**Crystals of space group P-4m2: density and volume per atom from calculation**

For 12 crystals of space group P-4m2, the density and volume per atom were computed with PBE in VASP 6.6.1, and the results appear in the table. Because PBE usually overestimates volumes slightly, the densities it gives are usually a little low.

| crystal | density (g/cm³) | volume per atom (Å³) |
|---|---|---|
| Ga2GeO3 | 5.939 | 12.12 |
| Li2Au3Si2 | 9.555 | 16.41 |
| Zn2InO | 6.234 | 17.42 |
| GaP2 | 4.097 | 17.79 |
| GaB2As3 | 4.765 | 18.36 |
| AlGa5P6 | 3.719 | 20.89 |
| La2Bi2S4OF | 6.371 | 22.39 |
| ZnBe2Se3 | 3.875 | 22.88 |
| ZrIn2Se3 | 6.597 | 23.40 |
| InBBi2 | 7.542 | 29.92 |
| Al3InSb4 | 4.474 | 31.68 |
| ZnCd3Te4 | 5.496 | 34.48 |

No crystal in the table exceeded the volume per atom of ZnCd3Te4, which came to 34.48 Å³, and none fell below the 12.12 Å³ of Ga2GeO3. Across these crystals, the volume per atom and the density appeared to vary independently. The density followed from two numbers: the mean atomic mass, in u, and the volume per atom, in Å³. Dividing the first by the second and multiplying by 1.6605 gave g/cm³. The 4 crystals that contain gallium had a mean volume per atom of 17.29 Å³, the rest one of 24.82 Å³.